### Films with (010) faces that contain carbon, surface energy and minimum direct gap

The following 10 films with (010) faces that contain carbon are listed with their surface energy and minimum direct gap, as calculated in Quantum ESPRESSO 7.5 with PBEsol.

| crystal | crystal structure | film | surface energy (J/m²) | minimum direct gap (eV) |
|---|---|---|---|---|
| Si4GeC(010) | Imm2 | 3.6 Å | 0.99 | 0.177 |
| Si3Ge4C(010) | Cm | 3.8 Å | 0.74 | 0.611 |
| Si2GeSnC2(010) | Cm | 3.4 Å | 0.94 | 1.487 |
| MgCd2C3N6(010) | C2/m | 10.3 Å | 0.51 | 2.566 |
| LiC(010) | Immm | 7.2 Å | 0.96 | 2.678 |
| LaCO(010) | C2/m | 5.9 Å | 0.90 | 2.748 |
| LiHC2O2(010) | P-1 | 9.4 Å | 0.29 | 3.000 |
| CaMgC2N4(010) | C2/m | 6.9 Å | 0.57 | 3.365 |
| KLaC2O6(010) | C2/m | 10.1 Å | 0.73 | 3.489 |
| KCSN(010) | Pbcm | 9.9 Å | 0.18 | 4.210 |

- The surface energy of Si4GeC(010), 0.99 J/m², is the highest in the table. That of KCSN(010), 0.18 J/m², is the lowest.
- Surface energy and minimum direct gap tend to move in opposite directions: where surface energy is higher, minimum direct gap is mostly smaller.
- Compare LiC(010) and Si3Ge4C(010): surface energy 0.96 J/m² against 0.74 J/m², minimum direct gap 2.678 eV against 0.611 eV. Here the higher surface energy comes with a minimum direct gap that is larger.
- Of the crystals listed, 3 contain nitrogen. Their mean surface energy is 0.42 J/m², against 0.79 J/m² for the others.